## Band gaps of crystals with the zinc-blende structure from calculation

Using GPAW 26.7.0, we computed the band gaps of 9 crystals with the zinc-blende structure at the PBE0@PBE level. The results are listed in the table. All calculations were performed on structures that had previously been relaxed with LDA. The column for the mean atomic mass contains values derived from the chemical formulae, not from the calculations.

| crystal | mean atomic mass (u) | band gap (eV) |
|---|---|---|
| InP | 72.9 | 2.2 |
| BP | 20.9 | 2.6 |
| GaP | 50.3 | 2.9 |
| SiC | 20.0 | 2.9 |
| AlP | 29.0 | 2.9 |
| ZnO | 40.7 | 3.2 |
| GaN | 41.9 | 3.9 |
| ZnS | 48.7 | 4.3 |
| MgO | 20.2 | 6.1 |

Values of the band gap span the interval between 2.2 eV, found for InP, and 6.1 eV, found for MgO. The band gap and the mean atomic mass vary largely independently of one another in the present data. A mean band gap of 2.6 eV is found for the 4 crystals that contain phosphorus, and one of 4.1 eV for all others.